## Computed shear modulus, bulk modulus, elastic constant C13 and elastic constant C11 for crystals of space group P4/mmm

Calculations with GAM in VASP 6.6.1 provided the shear modulus, bulk modulus, elastic constant C13 and elastic constant C11 of 7 crystals of space group P4/mmm, which are listed in the table below.

```
crystal,shear modulus (GPa),bulk modulus (GPa),C13 (GPa),C11 (GPa)
SrCa2SbN,39.5,45.75,18.6,96.26
SrCa2AsN,41.4,48.21,17.1,109.86
NbAl3Ni2,93.2,155.77,123.0,264.23
TaAl3Ni2,95.0,159.95,128.8,282.45
NiPt2Sn,88.5,166.93,130.4,243.47
HfIr,74.7,196.15,181.0,279.12
VIr,142.5,258.03,195.1,515.84
```

The table shows a tendency for the bulk modulus to be higher in crystals whose elastic constant C13 is higher. SrCa2SbN and SrCa2AsN run against this tendency. SrCa2SbN has the higher elastic constant C13 of the two (18.6 GPa and 17.1 GPa), while its bulk modulus is lower (45.75 GPa and 48.21 GPa). Among these crystals, VIr has the highest bulk modulus, at 258.03 GPa, and SrCa2SbN the lowest, at 45.75 GPa.